Surface energy, work function and density of states near the Fermi level of films that contain gallium

Below are the surface energy, work function and density of states near the Fermi level of 13 films that contain gallium. They were calculated with VASP 6.6.1, using PBEsol.

```
crystal,crystal structure,film,surface energy (J/m²),work function (eV),DOS within 0.2 eV of the Fermi level (states/eV per atom)
GaRu3(0001),P6_3/mmc,10.8 Å,1.935,4.8,1.3
GaPd2(001),Pnma,3.9 Å,1.719,4.7,0.6
GaCuPtAs(11-20),P3m1,3.8 Å,0.958,4.6,0.5
Mn2Ga5(100),P4/mbm,4.3 Å,1.397,4.4,0.7
Al4Ga(001),C2/m,18.2 Å,1.047,4.2,0.4
VGaSb(0001),P3_112,11.6 Å,1.208,4.2,0.8
Ti6Al5Ga(001),C2/m,11.8 Å,1.830,4.1,0.9
ZrGaCo2(110),Heusler,8.5 Å,1.961,4.1,0.7
Li2AlGa2As(11-20),P3m1,8.5 Å,0.734,3.9,0.2
MgGaNi2(110),Heusler,4.1 Å,1.217,3.9,0.6
Li2GaAu(110),F-43m,6.5 Å,0.952,3.8,0.4
Zr3Ga2(100),P4/mbm,10.9 Å,2.201,3.8,1.3
Ca2GaAg(010),Amm2,6.1 Å,0.760,3.2,0.8
```

Although GaRu3(0001) and ZrGaCo2(110) were nearly matched in surface energy (1.935 J/m² against 1.961 J/m²), the density of states near the Fermi level came out at 1.3 states/eV per atom for GaRu3(0001) and 0.7 states/eV per atom for ZrGaCo2(110). As a tendency, the density of states near the Fermi level was higher for crystals with a higher surface energy. GaPd2(001) and Ca2GaAg(010) did not follow this tendency. GaPd2(001) had the higher surface energy of the two (1.719 J/m² against 0.760 J/m²), but its density of states near the Fermi level of 0.6 states/eV per atom was lower than the 0.8 states/eV per atom of Ca2GaAg(010).